## Calculated outward shift of the neighbours, density of states near the Fermi level and defect formation energy of point defects in crystals that contain boron

Using the unnamed code at the r2SCAN level, we obtain the outward shift of the neighbours, density of states near the Fermi level and defect formation energy for 10 point defects in crystals that contain boron. The table below summarizes them.

```
crystal    crystal structure                                                              defect  mean outward shift of neighbours (Å)  DOS within 0.4 eV of the Fermi level (states/eV per atom)  defect formation energy (eV)
GaB6As                    C2                         B vacancy (site 12 of 12), cell of 31 atoms                                -0.095                                                       0.09                         2.961
ThRu2B2                 Fddd                                         B vacancy, cell of 29 atoms                                -0.160                                                       0.38                         2.520
Lu2AlGaB8               Amm2                           B vacancy (site 1 of 5), cell of 23 atoms                                 0.108                                                       0.18                         2.443
W2B                   I4/mcm  W vacancy, −2% biaxial strain in the (001) plane, cell of 23 atoms                                -0.042                                                       0.44                         2.052
CaB3C3                   R3m                                         B vacancy, cell of 27 atoms                                 0.036                                                       0.18                         1.279
NiB                     Cmcm                                        Ni vacancy, cell of 23 atoms                                -0.005                                                       0.30                         1.202
LaIr3B2               P6/mmm                                         B vacancy, cell of 35 atoms                                 0.088                                                       0.37                         0.827
LaLuRh6B4             P6/mmm                           B vacancy (site 2 of 2), cell of 35 atoms                                 0.114                                                       0.37                         0.711
GaInBAs3                P3m1                                 In-on-Ga antisite, cell of 24 atoms                                 0.118                                                       0.04                         0.597
Al2RuB6                 R-3m                                         B vacancy, cell of 35 atoms                                 0.077                                                       0.22                        -0.484
```

Crystals with a larger outward shift of the neighbours mostly have a lower defect formation energy. The B vacancy in Lu2AlGaB8 and the Ni vacancy in NiB depart from the trend. With an outward shift of the neighbours of 0.108 Å, the B vacancy in Lu2AlGaB8 exceeds the Ni vacancy in NiB (-0.005 Å), yet the defect formation energy of the B vacancy in Lu2AlGaB8, 2.443 eV, is higher than that of the Ni vacancy in NiB, 1.202 eV.